Each row of the table is one of 12 films with (100) faces, and the columns give its ionisation energy, band gap and electron affinity. The numbers were calculated in CP2K with LDA. The atomic positions and cell shapes were taken from a prior relaxation with HSE06.

```
crystal          crystal structure    film  ionisation energy (eV)  band gap (eV)  electron affinity (eV)
Mg2CdSeS2(100)              Cmc2_1  12.3 Å                   6.204            2.3                    3.91
Ga2In3P5(100)                I-4m2   6.0 Å                   5.346            0.4                    4.97
Pb3O4(100)                    Pbam  10.2 Å                   6.599            1.4                    5.17
Zn4CdTeSe4(100)               Imm2   8.2 Å                   5.518            1.4                    4.07
Cd3Hg2SeS4(100)              I-4m2   6.3 Å                   5.566            1.0                    4.59
Bi2SO2(100)                   Pnnm   5.7 Å                   5.459            1.2                    4.26
Ag2SnSeS2(100)              Cmc2_1   6.1 Å                   5.938            1.6                    4.37
Cd2SiSnP4(100)                 I-4  14.4 Å                   5.148            0.9                    4.24
GeSn4Te5(100)                   I4   9.8 Å                   4.786            0.8                    3.97
Zn2GaNO2(100)               Cmc2_1  14.4 Å                   5.955            1.3                    4.65
AlAgHg2S4(100)               I-42m   8.6 Å                   6.219            1.3                    4.91
ZnAlNO(100)                 Pca2_1   8.2 Å                   5.833            1.8                    4.02
```

As a rule, the band gap is larger where the ionisation energy is higher. This is a tendency, not a strict law. AlAgHg2S4(100) and ZnAlNO(100) go against this tendency. AlAgHg2S4(100) has the higher ionisation energy of the two (6.219 eV against 5.833 eV), yet its band gap (1.3 eV) is smaller than that of ZnAlNO(100) (1.8 eV).

A further exception is Pb3O4(100). Its ionisation energy is higher than that of Mg2CdSeS2(100) (6.599 eV against 6.204 eV), but its band gap is smaller (1.4 eV against 2.3 eV). On average, the band gap is 1.6 eV for the 4 crystals that contain selenium, and 1.1 eV for the rest.